The following values of the minimum direct gaps refer to 12 crystals of two elements and were obtained from PBE+SOC calculations performed with VASP 6.6.1. The calculations start from structures that had already been relaxed at the PBEsol level. The mean atomic mass is included for reference. It is derived from the composition, not calculated.

```
crystal	structure	mean atomic mass (u)	minimum direct gap (eV)
CsAu	CsCl type	164.9	0.9
HgTe	P3_121	164.1	0.3
HgSe	P3_121	139.8	0.5
HgS	P3_121	116.3	1.1
ZnSe	wurtzite	72.2	1.3
BeTe	zinc blende	68.3	3.3
SiGe3	Cm	61.5	0.4
SiGe	zinc blende	50.4	1.7
SiGe	wurtzite	50.4	0.4
Cu2O	Pn-3m	47.7	0.5
ZnO	wurtzite	40.7	0.8
Li2O	Pn-3m	10.0	3.3
```

The minimum direct gap decreases monotonically through the series HgS 1.1 eV, HgSe 0.5 eV, HgTe 0.3 eV, in which one element descends its group. Within this table, the minimum direct gap and the mean atomic mass show no clear relation to each other.